Debye temperature, Poisson's ratio and band gap in crystals of four elements

The table lists the Debye temperature, Poisson's ratio and band gap of 8 crystals of four elements, all calculated with PBE in the unnamed plane-wave code.

```
crystal              elastic Debye temperature (K)  Poisson's ratio  band gap (eV)
LiInTeO (Pmm2)                              190.90            0.336          0.000
Cd6TeSe2S3 (Cm)                             189.45            0.351          0.444
Ba2SrZr3O9 (P4/mmm)                         529.91            0.250          3.208
Ba2TaAlO6 (Fm-3m)                           499.45            0.256          3.640
B4SbAs2P (Pmm2)                             654.25            0.145          0.682
K2Li2GeSe4 (Fddd)                           191.71            0.317          1.351
HfGe2SnO8 (Cm)                              445.99            0.334          2.145
ScGaIn2O6 (P-6m2)                           476.96            0.322          1.717
```

On the whole, the crystals with the higher Poisson's ratio have the lower Debye temperature. The tendency fails for HfGe2SnO8 against K2Li2GeSe4: the Poisson's ratio of HfGe2SnO8 is higher (0.334 versus 0.317), and still its Debye temperature is higher (445.99 K versus 191.71 K). K2Li2GeSe4 and ScGaIn2O6 have nearly the same Poisson's ratio, 0.317 and 0.322, yet their Debye temperature differs clearly: 191.71 K against 476.96 K. These calculations do not show which of the crystals can actually be made, and some are known only on paper.